# Crystals of space group C2/m: density and mean nearest-neighbour distance

Calculations with MACE-MPA-0 in MACE 0.3.16 gave the density and mean nearest-neighbour distance of 13 crystals of space group C2/m, which are listed in the table. Unlike the other columns, the mean atomic mass came directly from the formula of each crystal.

```
crystal      density (g/cm³)  mean nearest-neighbour distance (Å)  mean atomic mass (u)
LiLa3Au2O6               6.6                                2.085                 76.13
CrPdO2                   6.6                                2.015                 47.60
Ba2LaRuO6                6.3                                2.185                 61.06
Ta2NbAl9                 6.3                                2.663                 58.14
Hg                      11.1                                3.458                200.59
Co5Pd2                   9.7                                2.483                 72.50
HfNbO4                   6.8                                2.043                 55.90
Sc3HfAl2Ga2              5.6                                2.956                 63.35
YSc3In2N6                5.9                                2.289                 44.79
CoNiSi4                  4.8                                2.318                 38.33
Mg4ZnSe5                 4.5                                2.723                 55.75
InCuTe2                  7.1                                2.862                108.39
LuInO3                   8.1                                2.131                 67.56
```

The density ranged from 4.5 g/cm³ for Mg4ZnSe5 to 11.1 g/cm³ for Hg. In most pairs of crystals, the one with the higher density also had the higher mean atomic mass. CrPdO2 and Sc3HfAl2Ga2 did not fit this. The density of CrPdO2 was higher (6.6 g/cm³ against 5.6 g/cm³), but its mean atomic mass, 47.60 u, was lower than the 63.35 u of Sc3HfAl2Ga2. Compared with CrPdO2, Sc3HfAl2Ga2 has heavier atoms yet a lower density. Each atom of Sc3HfAl2Ga2 occupies 18.8 Å³ on average, against 12.0 Å³ in CrPdO2, and this difference accounts for the result.